For 7 bismuth-doped crystals, we calculated the distance to the site's neighbours, substitution energy and change in volume per atom with LDA, using VASP. The results are collected in the table.

```
crystal    crystal structure                                                               defect  mean distance to neighbours (Å)  substitution energy (eV)  change in volume (%)
MgZn3O4                 P3m1                                           Bi-doped, cell of 32 atoms                           2.2126                     5.809                   4.5
SiGe                   P-3m1                                           Bi-doped, cell of 32 atoms                           2.6352                     1.593                   2.4
Zn2CdSe3                P3m1                                           Bi-doped, cell of 24 atoms                           2.7148                     2.525                   2.0
SrLi2GeS4              I-42m  Bi-doped, +0.8% biaxial strain in the (001) plane, cell of 32 atoms                           2.5314                     2.240                   2.0
TaNb2C3                 Immm    Bi-doped, +2% biaxial strain in the (001) plane, cell of 30 atoms                           2.3391                     7.067                   1.4
Si11Ge                  P3m1                                           Bi-doped, cell of 48 atoms                           2.6031                     1.593                   1.3
InMo3Se3              P6_3/m                                           Bi-doped, cell of 28 atoms                           3.3041                     1.522                  -2.1
```

In most cases, the crystals whose distance to the site's neighbours is larger are those whose substitution energy is lower. Bi-doped Zn2CdSe3 and Bi-doped Si11Ge go against this tendency. The distance to the site's neighbours is 2.7148 Å for Bi-doped Zn2CdSe3 and 2.6031 Å for Bi-doped Si11Ge, so it is larger for Bi-doped Zn2CdSe3, but the substitution energy of Bi-doped Zn2CdSe3 is higher: 2.525 eV compared with 1.593 eV. The distance to the site's neighbours ranges from 2.2126 Å for Bi-doped MgZn3O4 to 3.3041 Å for Bi-doped InMo3Se3.